For 11 crystals that contain scandium, the band gaps were calculated with G0W0@PBE, using ABINIT 10.8.3, and are given in the following table. The structures used here are those obtained earlier by relaxation with PBEsol. Unlike the other columns, the mean atomic mass is obtained from the formula and not from calculation.

| crystal | structure | mean atomic mass (u) | band gap (eV) |
|---|---|---|---|
| YScN2 | P3m1 | 40.47 | 2.2 |
| YScO3 | P3m1 | 36.37 | 5.7 |
| ScAlN2 | P4/mmm | 24.99 | 1.6 |
| ScAlN2 | P3m1 | 24.99 | 4.1 |
| ScGaN2 | P3m1 | 35.67 | 2.9 |
| ScAlGaN3 | P3m1 | 30.61 | 2.5 |
| ScBN2 | P3m1 | 20.95 | 2.9 |
| ScInO3 | P3m1 | 41.55 | 3.4 |
| ScF3 | ReO3 type | 25.49 | 11.1 |
| ScNbO4 | P-4m2 | 33.64 | 3.0 |
| Sc2CS | P3m1 | 33.50 | 2.1 |

The band gap ranges from 1.6 eV for ScAlN2 (P4/mmm) to 11.1 eV for ScF3. A relation between the band gap and the mean atomic mass is not apparent from these data. Along ScBN2 2.9 eV, ScAlN2 (P3m1) 4.1 eV, ScGaN2 2.9 eV, where only one element changes by descending one group of the periodic table, the band gap neither rises nor falls consistently.